This table holds electron affinity, ionisation energy and band gap of 11 films with (11-20) faces, all worked out by calculation in VASP with HSE06. Before these calculations, each structure was relaxed using PBEsol.

```
crystal          crystal structure                   film  electron affinity (eV)  ionisation energy (eV)  band gap (eV)
GeSnTeS(11-20)                 R3m                  6.2 Å                     4.0                    4.66            0.7
ScGaN2(11-20)                  R3m                  9.9 Å                     2.1                    4.88            2.7
Al2BiAs(11-20)                P3m1                  8.5 Å                     3.5                    5.02            1.5
Ge2TeS(11-20)                  R3m                  8.0 Å                     3.9                    5.06            1.2
Al3GaSb4(11-20)                R3m                 10.9 Å                     4.1                    5.17            1.0
BaTiSe3(11-20)                P3m1                  6.8 Å                     3.4                    5.46            2.1
GaAs(11-20)               wurtzite                 10.0 Å                     3.6                    5.51            1.9
Mg2AsCl(11-20)                 R3m                  8.7 Å                     4.1                    5.71            1.6
AlBN2(11-20)                  P3m1                  5.7 Å                     2.4                    5.87            3.5
ZnCdTe2(11-20)                P3m1                  4.4 Å                     2.8                    6.09            3.3
KCaCO3F(11-20)                   –  8 Å, O at the surface                     1.6                    7.04            5.5
```

Crystals with a larger band gap mostly have a smaller electron affinity. Mg2AsCl(11-20) goes against this. Its band gap is larger than that of Ge2TeS(11-20) (1.6 eV against 1.2 eV), yet its electron affinity is larger (4.1 eV against 3.9 eV).